# Calculated defect formation energy and maximum shift of a host atom for point defects in crystals that contain nitrogen

The following defect formation energy and maximum shift of a host atom of 15 point defects in crystals that contain nitrogen were calculated with the unnamed plane-wave code at the PBEsol level.

```
crystal     crystal structure                                               defect  defect formation energy (eV)  max. shift of a host atom (Å)
Ga5PN4                    R3m                    Ga interstitial, cell of 31 atoms                          3.96                           1.51
In4PN3                  P-43m                     P interstitial, cell of 33 atoms                          1.50                           1.17
AlGaAsN                  P3m1                          N vacancy, cell of 35 atoms                          1.23                           0.91
AlIn7N8                    Cm                    In interstitial, cell of 33 atoms                          6.13                           0.90
ZrCr2N3                I4/mmm                     C interstitial, cell of 25 atoms                          2.70                           0.74
Y3Sc4N7                  C2/m            Y vacancy (site 1 of 2), cell of 41 atoms                          8.56                           0.25
Zr2SN2               P6_3/mmc                    Zr interstitial, cell of 41 atoms                          3.83                           0.20
Ta5NbN6                    Cm           Ta vacancy (site 3 of 4), cell of 23 atoms                          4.65                           0.16
Ba6NO3F2                 C2/m            O vacancy (site 1 of 2), cell of 35 atoms                          5.97                           0.12
Zr3Hf2N5                 C2/m           Zr vacancy (site 1 of 2), cell of 29 atoms                          2.86                           0.11
Ti2CN                    C2/m   Ti vacancy (next to 3 C and 3 N), cell of 31 atoms                          6.04                           0.10
CrMo3C2N2               P-6m2                          C vacancy, cell of 31 atoms                          1.67                           0.07
GaAlN2                    R3m  N vacancy (next to 3 Al and 1 Ga), cell of 27 atoms                          5.30                           0.06
ZrTa2Nb3N6                 Cm    Zr-on-Ta antisite (site 1 of 2), cell of 36 atoms                         -1.08                           0.06
ZrHfTi4N6                C2/m    Hf-on-Ti antisite (site 1 of 2), cell of 24 atoms                          0.17                           0.05
```

Knowing the maximum shift of a host atom of a crystal here says little about its defect formation energy.

The energies refer to neutral defects and to atoms taken from or returned to the pure elements.